Crystals of three elements: volume per atom and minimum direct gap

Listed below are 17 crystals of three elements together with their volume per atom and minimum direct gap, as calculated in VASP at the LAK level. The mean atomic mass in the table is not a calculated result. It follows directly from the chemical formula.

```
crystal      structure  volume per atom (Å³)  mean atomic mass (u)  minimum direct gap (eV)
La2TeO6            R-3                14.956                 55.71                    5.070
CsGeF3             R3c                21.020                 52.51                    4.622
SrZrO3            Amm2                14.629                 45.37                    4.438
BaSb2O6          P-31m                15.975                 52.98                    3.944
AlInO3        P6_3/mmc                11.085                 37.96                    3.482
La2MgO4         I4/mmm                13.870                 52.30                    3.077
Sc2AlN3          P-3m1                10.565                 26.49                    2.512
InAlN2           P-6m2                12.900                 42.45                    2.000
TiCoSb    half-Heusler                17.316                 76.19                    1.925
IrSbSe           P2_13                21.030                130.98                    1.833
AlIn2N3          P-3m1                11.390                 49.77                    1.805
B2SbP              R3m                15.229                 43.59                    1.792
CdGeP2           I-42d                23.539                 61.75                    1.410
YSc2N3          I4/mmm                12.913                 36.81                    0.904
YScN2           P4/mmm                13.470                 40.47                    0.672
GaIn3N4          P-4m2                15.014                 58.78                    0.389
Rb2PtSi2         P-3m1                41.029                 84.44                    0.325
```

There is a tendency, rather than a strict rule, for a higher mean atomic mass to accompany a larger volume per atom. One case running against this is La2MgO4, whose mean atomic mass (52.30 u) exceeds that of B2SbP (43.59 u) while its volume per atom (13.870 Å³) is smaller than that of B2SbP (15.229 Å³).